## Table of lattice parameter c, mean nearest-neighbour distance and density of states near the Fermi level for crystals of space group C2

For 15 crystals of space group C2, the lattice parameter c, mean nearest-neighbour distance and density of states near the Fermi level were calculated with PBE using GPAW 26.7.0, and the results are given below.

```json
[
  {"crystal": "Zn7Cu3", "c (Å)": 6.914, "mean nearest-neighbour distance (Å)": 2.62, "DOS within 0.2 eV of the Fermi level (states/eV per atom)": 0.25},
  {"crystal": "TiNbSi3Ge", "c (Å)": 4.992, "mean nearest-neighbour distance (Å)": 2.58, "DOS within 0.2 eV of the Fermi level (states/eV per atom)": 0.27},
  {"crystal": "TiTaSi3Ge", "c (Å)": 4.991, "mean nearest-neighbour distance (Å)": 2.58, "DOS within 0.2 eV of the Fermi level (states/eV per atom)": 0.28},
  {"crystal": "ZrTaSi2Ge2", "c (Å)": 5.130, "mean nearest-neighbour distance (Å)": 2.65, "DOS within 0.2 eV of the Fermi level (states/eV per atom)": 0.28},
  {"crystal": "HfNbSi2Ge2", "c (Å)": 5.125, "mean nearest-neighbour distance (Å)": 2.64, "DOS within 0.2 eV of the Fermi level (states/eV per atom)": 0.29},
  {"crystal": "Cu3Au7", "c (Å)": 7.240, "mean nearest-neighbour distance (Å)": 2.73, "DOS within 0.2 eV of the Fermi level (states/eV per atom)": 0.32},
  {"crystal": "TiVSi3Ge", "c (Å)": 4.887, "mean nearest-neighbour distance (Å)": 2.53, "DOS within 0.2 eV of the Fermi level (states/eV per atom)": 0.35},
  {"crystal": "ZrTiSi3Ge", "c (Å)": 5.094, "mean nearest-neighbour distance (Å)": 2.63, "DOS within 0.2 eV of the Fermi level (states/eV per atom)": 0.36},
  {"crystal": "Ti2SiGe3", "c (Å)": 5.045, "mean nearest-neighbour distance (Å)": 2.62, "DOS within 0.2 eV of the Fermi level (states/eV per atom)": 0.37},
  {"crystal": "Ti2Si3Ge", "c (Å)": 4.954, "mean nearest-neighbour distance (Å)": 2.57, "DOS within 0.2 eV of the Fermi level (states/eV per atom)": 0.37},
  {"crystal": "Ta3Si4Ge2", "c (Å)": 6.671, "mean nearest-neighbour distance (Å)": 2.60, "DOS within 0.2 eV of the Fermi level (states/eV per atom)": 0.38},
  {"crystal": "ScTaGe2Pb2", "c (Å)": 5.500, "mean nearest-neighbour distance (Å)": 2.85, "DOS within 0.2 eV of the Fermi level (states/eV per atom)": 0.46},
  {"crystal": "TiMoSi2Ge2", "c (Å)": 4.962, "mean nearest-neighbour distance (Å)": 2.57, "DOS within 0.2 eV of the Fermi level (states/eV per atom)": 0.46},
  {"crystal": "TaVSi2Ge2", "c (Å)": 4.961, "mean nearest-neighbour distance (Å)": 2.57, "DOS within 0.2 eV of the Fermi level (states/eV per atom)": 0.48},
  {"crystal": "K2FeCoSe4", "c (Å)": 5.553, "mean nearest-neighbour distance (Å)": 2.61, "DOS within 0.2 eV of the Fermi level (states/eV per atom)": 0.48}
]
```

Sorting the crystals by density of states near the Fermi level reveals no clear pattern in the mean nearest-neighbour distance. Replacing one element with the next of its group changes the density of states near the Fermi level without a steady direction: TiVSi3Ge 0.35 states/eV per atom, TiNbSi3Ge 0.27 states/eV per atom, TiTaSi3Ge 0.28 states/eV per atom.

Calculations of this kind do not show whether all of these crystals can be made. Some exist only on paper.